### Calculated density, formation energy and volume per atom for crystals that contain platinum

The density, formation energy and volume per atom of 6 crystals that contain platinum, calculated at the PBE level with GPAW 26.7.0, are listed in the table.

| crystal | density (g/cm³) | formation energy (eV/atom) | volume per atom (Å³) |
|---|---|---|---|
| Al4NiPt3 (R3) | 10.87 | -0.9182 | 14.4 |
| Ti2NiPtSi4 (Pm) | 6.43 | -0.4988 | 14.9 |
| HfCoPt2Si4 (Pm) | 9.93 | -0.4686 | 15.5 |
| Pd5PtGe3 (Amm2) | 11.23 | -0.5127 | 15.5 |
| Pd4Pt2Ge3 (Amm2) | 12.21 | -0.4973 | 15.6 |
| PtBiTe (P2_13) | 11.45 | -0.3402 | 25.7 |

Crystals with a higher formation energy tend to show a larger volume per atom as well. One counterexample is found in Ti2NiPtSi4, whose formation energy is higher than that of Pd5PtGe3 (-0.4988 eV/atom against -0.5127 eV/atom) while its volume per atom is smaller (14.9 Å³ against 15.5 Å³). The formation energies range from -0.9182 eV/atom for Al4NiPt3 to -0.3402 eV/atom for PtBiTe.